The effective hole mass, minimum direct gap and effective electron mass listed here for 6 crystals of three elements are calculated values (revTPSS, VASP 6.6.1). Relaxation of the structures had been done earlier, with PBE+D3(BJ).

| crystal | hole mass (mₑ) | minimum direct gap (eV) | electron mass (mₑ) |
|---|---|---|---|
| MgSn5O6 (Pm) | 1.0 | 1.8 | 0.376 |
| TaSbCl8 (Cmmm) | 0.8 | 1.2 | 0.597 |
| ZnSnO2 (P4mm) | 0.8 | 1.1 | 0.429 |
| HfPtS4 (P2/m) | 0.6 | 1.0 | 0.426 |
| Ga3InSe4 (P3m1) | 0.2 | 0.7 | 0.103 |
| GaInSe2 (R3m) | 0.2 | 0.4 | 0.087 |

On the whole, the effective hole mass is larger for crystals whose minimum direct gap is larger. Of all entries, MgSn5O6 reaches the largest minimum direct gap, 1.8 eV, while GaInSe2 has the smallest minimum direct gap, 0.4 eV.